For 10 crystals of the CsCl type, the transverse speed of sound and elastic constant C44 were calculated with PET-MAD-S 1.6 using UPET 0.3.1. The results are tabulated below.

| crystal | transverse speed of sound (km/s) | C44 (GPa) |
|---|---|---|
| AlPd | 2.660 | 94.5 |
| TaMo | 2.361 | 65.7 |
| RuSi | 3.857 | 113.4 |
| ThBi | 1.078 | 14.1 |
| LiLu | 1.803 | 26.3 |
| LaAg | 1.054 | 16.4 |
| LaCd | 1.229 | 23.4 |
| TlCl | 1.239 | 8.6 |
| CsBr | 1.502 | 8.6 |
| MgAu | 1.670 | 51.6 |

A higher transverse speed of sound tended to go with a higher elastic constant C44 in this table. Against this tendency, the elastic constant C44 of TlCl (8.6 GPa) was lower than that of LaAg (16.4 GPa), even though TlCl had the higher transverse speed of sound (1.239 km/s against 1.054 km/s). For CsBr and LaCd the tendency did not hold either. The transverse speed of sound was 1.502 km/s for CsBr and 1.229 km/s for LaCd, so the transverse speed of sound of CsBr was higher. The elastic constant C44 was 8.6 GPa for CsBr and 23.4 GPa for LaCd, so the elastic constant C44 of CsBr was lower.